**Band gaps in a set of crystals of space group Pm that contain selenium**

In the following table I have gathered the band gaps of 14 crystals of space group Pm that contain selenium, which were obtained from LDA calculations carried out in VASP. The geometries were not relaxed as part of these calculations, but had been relaxed beforehand with rVV10. The mean atomic mass is included for comparison, and it is obtained from the chemical formula rather than from the calculations.

```
crystal      band gap (eV)  mean atomic mass (u)
Ge4TeSeSO             0.31                  68.1
PtMoSeS3              0.00                  77.7
CrMoSe6               0.00                  77.7
Ge3SnTeSe3            0.53                  87.6
WMo3Se12              0.30                  88.7
Ge4Sn4TeSe7           0.62                  90.4
Sn4TeSeS2             0.50                  93.2
Pt2Sn2Se5S3           0.37                  93.2
ZnSnTeSe              0.00                  97.7
GeSnTeSe              0.39                  99.5
Mo4Te5Se3             0.00                 104.9
CdSnTeSe              0.00                 109.4
Bi4Se3S3              1.01                 116.9
HgSnTeSe              0.00                 131.5
```

A mean band gap of 0.07 eV is found for the 4 crystals that contain molybdenum, against 0.37 eV for all the others. In this table, the mean atomic mass and the band gap do not seem to be related in any clear way.